I ran GFN1-xTB calculations in tblite for 14 crystals of space group C2, and the table gives the transverse speed of sound, density, shear modulus and minimum optical phonon frequency that came out of them.

\begin{tabular}{lrrrr}
\hline
crystal & transverse speed of sound (km/s) & density (g/cm³) & shear modulus (GPa) & min. optical phonon at Γ (cm⁻¹) \\
\hline
HfTi5C2N2 & 3.2 & 6.656 & 69.21 & 110 \\
ZrTi5C2N2 & 3.8 & 5.493 & 78.77 & 134 \\
SiGe4Sn & 2.4 & 5.401 & 32.29 & 43 \\
In2AsP & 1.9 & 5.109 & 18.82 & 31 \\
In5As2P3 & 2.0 & 5.005 & 20.74 & 51 \\
In7As2P5 & 2.1 & 4.877 & 20.97 & 49 \\
Al3Ga4As7 & 2.5 & 4.566 & 29.00 & 61 \\
TaSi5Ge6 & 2.3 & 4.557 & 23.36 & 50 \\
Ga3In2P5 & 2.9 & 4.172 & 35.04 & 80 \\
Si5Ge6Sn & 3.0 & 4.051 & 36.19 & 56 \\
B5As2P3 & 5.8 & 3.976 & 132.49 & 213 \\
Si5SnC6 & 5.6 & 3.972 & 122.97 & 169 \\
Al2AsP & 3.3 & 3.092 & 33.18 & 72 \\
Al5As2P3 & 3.4 & 2.926 & 34.72 & 103 \\
\hline
\end{tabular}

As a tendency, the minimum optical phonon frequency and the transverse speed of sound rise together in this table. In5As2P3 and SiGe4Sn go against this: with 51 cm⁻¹ against 43 cm⁻¹, In5As2P3 has the higher minimum optical phonon frequency, while its transverse speed of sound (2.0 km/s) is lower than that of SiGe4Sn (2.4 km/s). The minimum optical phonon frequency ranges from 31 cm⁻¹ for In2AsP to 213 cm⁻¹ for B5As2P3.